# Sheets that contain tellurium: energy above the bulk, layer spacing and electron affinity

The table below lists the energy above the bulk, layer spacing and electron affinity of 8 sheets that contain tellurium, calculated with r2SCAN+D3(BJ) in GPAW 26.7.0.

```
crystal          form  energy above the bulk (J/m²)  layer spacing (Å)  electron affinity (eV)
HfTeSe       3 layers                           0.3               6.53                     4.8
CrSiTe3      2 layers                           0.3               6.97                     4.5
Hf3Te2Se2S2  2 layers                           0.3               6.47                     4.9
Bi2TeSe2     2 layers                           0.3               9.96                     4.7
Bi2Te3       2 layers                           0.3              10.49                     4.4
In2Te5       2 layers                           0.3               6.86                     4.0
InTe         2 layers                           0.2               8.94                     3.9
AlTe         2 layers                           0.2               7.82                     3.2
```

- At 4.9 eV, the electron affinity of Hf3Te2Se2S2 is the largest in the table, while AlTe has the smallest, 3.2 eV.
- Where the energy above the bulk is higher, the electron affinity is in most cases larger too.
- Split by whether they contain selenium, the crystals give mean values of electron affinity of 4.8 eV for the 3 that do and 4.0 eV for those that do not.